**Films with (001) faces: mean nearest-neighbour distance, density of states near the Fermi level and surface energy**

This table covers 14 films with (001) faces. Their mean nearest-neighbour distance, density of states near the Fermi level and surface energy were calculated with PBEsol using Quantum ESPRESSO.

```
crystal     crystal structure    film  mean nearest-neighbour distance (Å)  DOS within 0.2 eV of the Fermi level (states/eV per atom)  surface energy (J/m²)
Ni(001)                   fcc  10.4 Å                               2.4186                                                       1.65                  2.666
TiCu(001)              P4/nmm   5.8 Å                               2.5498                                                       2.25                  2.901
LaC2(001)              I4/mmm  13.1 Å                               1.7115                                                       0.33                  0.898
Pd(001)                   fcc  11.7 Å                               2.7293                                                       2.10                  1.929
FeCo5(001)               P2/m  18.1 Å                               2.4318                                                       1.01                  2.513
FeF2(001)              rutile   7.1 Å                               1.9358                                                       0.39                  0.544
Au(001)                   fcc   4.1 Å                               2.8428                                                       0.37                  1.248
CrFe2(001)               Fmmm  11.8 Å                               2.3927                                                       1.13                  2.955
Zr2N(001)              rutile   4.9 Å                               2.1180                                                       0.98                  2.382
Au4Pd(001)               C2/m   6.0 Å                               2.7601                                                       0.37                  1.268
HfSn(001)               P2_13   5.6 Å                               2.8887                                                       0.52                  1.223
Hg(001)                I4/mmm  13.3 Å                               3.1017                                                       0.24                  0.376
Ru(001)                   fcc  16.9 Å                               2.6138                                                       1.28                  3.375
Al(001)                   fcc   6.0 Å                               2.8378                                                       0.38                  1.121
```

A higher surface energy goes, on the whole, with a higher density of states near the Fermi level. Against the trend, CrFe2(001) combines a higher surface energy than Pd(001) (2.955 J/m² versus 1.929 J/m²) with a lower density of states near the Fermi level (1.13 states/eV per atom versus 2.10 states/eV per atom). Close in surface energy at 2.901 J/m² and 2.955 J/m², TiCu(001) and CrFe2(001) stand well apart in density of states near the Fermi level, at 2.25 states/eV per atom and 1.13 states/eV per atom. Of the crystals listed, Ru(001) has the highest surface energy, 3.375 J/m², and Hg(001) the lowest, 0.376 J/m².